Using r2SCAN+rVV10 in the unnamed code, we calculated the ionisation energy, mean nearest-neighbour distance, surface energy and minimum direct gap of 11 films with (001) faces, and the results are collected in the table below.

```
crystal      crystal structure    film  ionisation energy (eV)  mean nearest-neighbour distance (Å)  surface energy (J/m²)  minimum direct gap (eV)
PbS(001)             rock salt  18.1 Å                     4.6                                 2.76                    0.3                    1.390
CdO(001)             rock salt   4.7 Å                     5.0                                 2.34                    1.0                    1.859
MgO(001)             rock salt  12.6 Å                     5.5                                 2.09                    1.3                    4.239
TiO2(001)             I4_1/amd  21.5 Å                     6.5                                 1.93                    1.5                    2.111
TaInO4(001)               P2/c   7.8 Å                     6.9                                 1.93                    1.8                    3.215
BaMoO4(001)             I4_1/a   6.3 Å                     7.0                                 1.92                    0.5                    4.414
MoPbO4(001)             I4_1/a   9.2 Å                     7.1                                 1.90                    0.5                    2.917
BeO(001)              P4_2/mnm  12.1 Å                     7.3                                 1.59                    2.2                    6.129
ZnGeO3(001)               Pnma  10.0 Å                     7.3                                 1.90                    1.7                    2.163
ZnMoO4(001)               P2/c   4.9 Å                     8.1                                 1.79                    0.8                    3.670
SrGeF6(001)              Fm-3m  12.6 Å                     9.2                                 1.86                    0.4                    6.836
```

Of all the crystals here, SrGeF6(001) has the largest minimum direct gap, at 6.836 eV, and PbS(001) the smallest minimum direct gap, at 1.390 eV. The mean nearest-neighbour distance and the minimum direct gap pull in opposite directions for most of these crystals, a larger mean nearest-neighbour distance generally coming with a smaller minimum direct gap.

One pair that breaks the pattern is MgO(001) and ZnGeO3(001). Although MgO(001) has a larger mean nearest-neighbour distance (2.09 Å, compared with 1.90 Å for ZnGeO3(001)), its minimum direct gap is larger (4.239 eV, compared with 2.163 eV). Another pair that goes against the trend is BaMoO4(001) and ZnMoO4(001). Although BaMoO4(001) has a larger mean nearest-neighbour distance (1.92 Å, against 1.79 Å for ZnMoO4(001)), its minimum direct gap is larger: 4.414 eV as opposed to 3.670 eV. Although BaMoO4(001) and ZnGeO3(001) barely differ in mean nearest-neighbour distance (1.92 Å and 1.90 Å), their minimum direct gap is clearly different (4.414 eV and 2.163 eV).